# Films that contain magnesium: surface energy and band gap

The table lists the surface energy and band gap of 9 films that contain magnesium, all calculated with PBEsol in VASP.

\begin{tabular}{lrrrr}
\hline
crystal & crystal structure & film & surface energy (J/m²) & band gap (eV) \\
\hline
Mg2SeS(110) & P4/mmm & 5.3 Å & 0.4 & 2.791 \\
MgCdF4(100) & Cmmm & 7.0 Å & 0.6 & 3.774 \\
Na2MgCl4(100) & Pbam & 13.7 Å & 0.3 & 3.982 \\
Mg2CdO3(100) & C2/m & 6.6 Å & 0.7 & 1.616 \\
MgCd4Se5(100) & I-4m2 & 6.4 Å & 0.4 & 1.565 \\
MgCuBi(110) & half-Heusler & 4.5 Å & 0.7 & 0.000 \\
Mg3H2Cl4(100) & I4/mmm & 7.3 Å & 0.1 & 4.393 \\
Mg2Au3(0001) & P-3m1 & 11.2 Å & 0.8 & 0.000 \\
Mg2AgSn2(001) & I4\_1/amd & 5.2 Å & 0.7 & 0.000 \\
\hline
\end{tabular}

The surface energy and the band gap broadly run against each other: crystals whose surface energy is higher mostly have a smaller band gap. An exception is MgCdF4(100): its surface energy is higher than that of MgCd4Se5(100) (0.6 J/m² against 0.4 J/m²), yet its band gap is larger (3.774 eV against 1.565 eV). The surface energy ranges from 0.1 J/m² for Mg3H2Cl4(100) to 0.8 J/m² for Mg2Au3(0001).